Computed defect formation energy, maximum shift of a host atom and density of states near the Fermi level for a set of point defects in crystals that contain platinum

Listed in the table are the defect formation energy, maximum shift of a host atom and density of states near the Fermi level of 10 point defects in crystals that contain platinum, computed with PBEsol using the unnamed code.

<table>
<tr><th>crystal</th><th>crystal structure</th><th>defect</th><th>defect formation energy (eV)</th><th>max. shift of a host atom (Å)</th><th>DOS within 0.4 eV of the Fermi level (states/eV per atom)</th></tr>
<tr><td>Pt2SiGe</td><td>Pmc2_1</td><td>Si-on-Ge antisite, cell of 32 atoms</td><td>-0.530</td><td>0.090</td><td>0.263</td></tr>
<tr><td>PtRh</td><td>R-3m</td><td>Rh-on-Pt antisite, cell of 32 atoms</td><td>-0.071</td><td>0.020</td><td>1.538</td></tr>
<tr><td>Ti2Al2Cu2PtIr</td><td>P-4m2</td><td>Cu vacancy (site 1 of 2), cell of 31 atoms</td><td>0.331</td><td>0.123</td><td>0.576</td></tr>
<tr><td>Ti3PtSi4</td><td>Pm</td><td>B interstitial, cell of 33 atoms</td><td>0.416</td><td>0.859</td><td>0.531</td></tr>
<tr><td>CoPtSi2</td><td>Pmn2_1</td><td>H interstitial, cell of 33 atoms</td><td>0.470</td><td>0.144</td><td>0.242</td></tr>
<tr><td>Ni2Pd3PtSi3</td><td>Amm2</td><td>Pd vacancy (site 2 of 2), cell of 35 atoms</td><td>1.811</td><td>0.215</td><td>0.252</td></tr>
<tr><td>La8Pt5Ir</td><td>I-4</td><td>La vacancy (next to 3 Pt), cell of 27 atoms</td><td>2.085</td><td>0.627</td><td>0.750</td></tr>
<tr><td>Al4CuPt</td><td>R-3m</td><td>C interstitial, cell of 25 atoms</td><td>2.532</td><td>0.586</td><td>0.316</td></tr>
<tr><td>Pt4Si3Ge</td><td>Pm</td><td>C interstitial, cell of 33 atoms</td><td>3.248</td><td>0.771</td><td>0.247</td></tr>
<tr><td>Zr2PtIr3Si4</td><td>P-4m2</td><td>Zr interstitial, cell of 31 atoms</td><td>4.381</td><td>1.065</td><td>0.429</td></tr>
</table>

As a rule, though not without exceptions, the crystals whose maximum shift of a host atom is larger also have a higher defect formation energy. Look at the B interstitial in Ti3PtSi4 and the C interstitial in Al4CuPt to see that the rule is not strict: the B interstitial in Ti3PtSi4 has a larger maximum shift of a host atom (0.859 Å against 0.586 Å), but a lower defect formation energy (0.416 eV against 2.532 eV). The defects are taken as neutral. Their energies are given for atoms exchanged with the pure elements.